Debye temperature, Poisson's ratio and band gap for crystals that contain scandium

The table lists Debye temperature, Poisson's ratio and band gap for 7 crystals that contain scandium, calculated with PBE in VASP 6.6.1.

| crystal | structure | elastic Debye temperature (K) | Poisson's ratio | band gap (eV) |
|---|---|---|---|---|
| Sc4Al3Ru | Im-3m | 462.8 | 0.2527 | 0.0 |
| ScAl2GaN4 | Cm | 658.0 | 0.2947 | 2.9 |
| Sc3Cu2Ru | P-3m1 | 353.4 | 0.3160 | 0.0 |
| Sc2GaInN4 | Cmmm | 646.8 | 0.2313 | 0.4 |
| ScCuTe2 | P3m1 | 225.2 | 0.3150 | 0.2 |
| YScIn2N4 | C2/m | 507.8 | 0.2766 | 1.7 |
| MgSc3Ag4 | Im-3m | 263.5 | 0.3340 | 0.0 |

Mean band gap: 1.7 eV for the 3 crystals that contain nitrogen, 0.1 eV for the rest. Crystals with a larger band gap mostly have a higher Debye temperature as well. ScCuTe2 does not fit this trend. Its band gap is larger than that of Sc4Al3Ru (0.2 eV against 0.0 eV), yet its Debye temperature is lower (225.2 K against 462.8 K).

As usual for PBE, the calculated band gaps are likely smaller than measured values.